Band gap and density in a set of crystals of space group C2/m that contain fluorine

Using GPAW 26.7.0 at the PBE level, I obtained the band gap and density for 12 crystals of space group C2/m that contain fluorine, as tabulated below.

```
crystal,band gap (eV),density (g/cm³)
Cs4NF,0.0,3.4
K2AgF4,0.0,3.5
K2AuF4,0.0,4.5
KCrF3,0.2,3.2
AlGaFe2F10,0.6,3.7
Mg3HgF8,3.5,4.6
Na3HF2,4.2,2.3
Cs4TlF5,4.4,5.0
Cs4RbF5,5.3,4.3
Cs4KF5,5.4,4.1
Mg3ZnF8,5.6,3.5
BaSrCa4F12,6.8,3.6
```

The band gap does not follow the density in any clear way here. I find the highest density for Cs4TlF5 and the lowest for Na3HF2, at 5.0 g/cm³ and 2.3 g/cm³ respectively.

As is usual for PBE, the band gaps reported here are likely smaller than the measured values. I note that volumes from PBE tend to be slightly larger than measured ones, so the densities are slightly underestimated.